On the density of states near the Fermi level and work function of films with (100) faces

The table below lists the density of states near the Fermi level and work function of 17 films with (100) faces, which I calculated with r2SCAN+SOC in the unnamed code. Before these calculations, the structures had been relaxed with another method, namely r2SCAN.

| crystal | crystal structure | film | DOS within 0.2 eV of the Fermi level (states/eV per atom) | work function (eV) |
|---|---|---|---|---|
| Rh2Ru5(100) | C2/m | 4.4 Å | 1.48 | 4.69 |
| Nb8Au(100) | I4/mmm | 9.7 Å | 1.20 | 3.79 |
| WMo(100) | C2/m | 8.9 Å | 0.73 | 4.74 |
| TiAu4(100) | I4/m | 6.5 Å | 0.69 | 5.07 |
| VWN2(100) | Imm2 | 5.6 Å | 0.65 | 4.57 |
| BaSi(100) | Cmcm | 9.9 Å | 0.63 | 2.75 |
| BaIrGe(100) | P4/nmm | 10.5 Å | 0.55 | 2.50 |
| ThBi2(100) | P4/nmm | 11.3 Å | 0.54 | 3.98 |
| BaMgAgGe2(100) | I-4m2 | 6.8 Å | 0.45 | 3.54 |
| TiTaSi4(100) | Amm2 | 8.8 Å | 0.45 | 4.65 |
| BaPdSiGe2(100) | I4mm | 9.0 Å | 0.42 | 3.62 |
| WP2(100) | C2/m | 11.1 Å | 0.40 | 4.77 |
| In(100) | I4/mmm | 16.8 Å | 0.38 | 3.97 |
| SrZnAu5(100) | I-4m2 | 3.6 Å | 0.35 | 4.87 |
| Ag8Au(100) | I4/mmm | 17.2 Å | 0.32 | 4.16 |
| HfTaNbC3(100) | Imm2 | 9.5 Å | 0.30 | 3.74 |
| BaMg2Ge2(100) | I4/mmm | 4.6 Å | 0.30 | 2.63 |

Here work function and density of states near the Fermi level do not follow each other in any obvious way.